Calculated volume per atom, formation energy and lattice parameter b: crystals of space group P2_1/m that contain tellurium

Here 6 crystals of space group P2_1/m that contain tellurium are listed with volume per atom, formation energy and lattice parameter b. These values were calculated in GPAW with r2SCAN+D3(BJ). The column of mean atomic mass needs no calculation. The formula fixes it.

\begin{tabular}{lrrrr}
\hline
crystal & mean atomic mass (u) & volume per atom (Å³) & formation energy (eV/atom) & b (Å) \\
\hline
ReMoTe4 & 132.09 & 25.384 & -0.159 & 3.46 \\
PtWTe4 & 148.22 & 26.341 & -0.195 & 3.79 \\
NbBiTe4 & 135.38 & 29.874 & -0.212 & 3.73 \\
WMoTe4 & 131.70 & 25.719 & -0.220 & 3.49 \\
MoTe2 & 117.05 & 25.459 & -0.306 & 3.50 \\
TiTe3 & 107.67 & 26.874 & -0.582 & 3.74 \\
\hline
\end{tabular}

At 3.79 Å, PtWTe4 has the largest lattice parameter b in the table. At the other end stands ReMoTe4, with 3.46 Å. The table shows a tendency. As the lattice parameter b grows, the volume per atom mostly grows as well. One exception is PtWTe4. Its lattice parameter b of 3.79 Å exceeds the 3.73 Å of NbBiTe4. Its volume per atom, 26.341 Å³, is nevertheless smaller than the 29.874 Å³ of NbBiTe4. The 3 crystals that contain molybdenum have a mean lattice parameter b of 3.48 Å. For the others the mean is 3.75 Å.